### Calculated band gaps of crystals of space group Fm-3m that contain silver

Calculated values of band gaps are tabulated for 6 crystals of space group Fm-3m that contain silver. The method is LAK and the program VASP. All structures were first relaxed using r2SCAN. The mean atomic mass is not a calculated result. It follows from the formula.

\begin{tabular}{lrr}
\hline
crystal & mean atomic mass (u) & band gap (eV) \\
\hline
CuAg7 & 102.3 & 0.000 \\
Cs2AgSbBr6 & 97.5 & 1.315 \\
Rb2AgSbBr6 & 88.0 & 1.280 \\
K2AgSbBr6 & 78.7 & 1.262 \\
Na2AgSbBr6 & 75.5 & 1.235 \\
Li2AgSbBr6 & 72.3 & 1.226 \\
\hline
\end{tabular}

The band gap ranges from 0.000 eV for CuAg7 to 1.315 eV for Cs2AgSbBr6. No consistent trend connects the band gap with the mean atomic mass in the table. The band gap increases steadily down the group in Li2AgSbBr6 1.226 eV, Na2AgSbBr6 1.235 eV, K2AgSbBr6 1.262 eV, Rb2AgSbBr6 1.280 eV, Cs2AgSbBr6 1.315 eV.